**Computed surface energy and band gap for films that contain sulfur**

This entry gives the calculated surface energy and band gap for 9 films that contain sulfur, obtained with PBE in Quantum ESPRESSO 7.5.

```
crystal          crystal structure    film  surface energy (J/m²)  band gap (eV)
Mg4CdS5(11-20)                 R3m   6.1 Å                    0.5           2.64
CdS(110)               zinc blende  16.5 Å                    0.4           1.34
La4S5O(010)                     Cm   6.4 Å                    0.7           2.11
CuS2(100)                     Pnnm   7.1 Å                    0.4           0.00
AlCuS2(110)                  I-42d   7.5 Å                    0.5           1.79
BaS2(100)                     Cmmm   6.5 Å                    0.9           0.00
Y4CdAs4S(11-20)                R3m   9.0 Å                    0.6           1.14
InS(010)                      Pnnm   5.3 Å                    0.6           0.00
CuSbS2(010)                   Pnma   5.7 Å                    0.3           0.82
```

The table reveals no clear link between the surface energy and the band gap.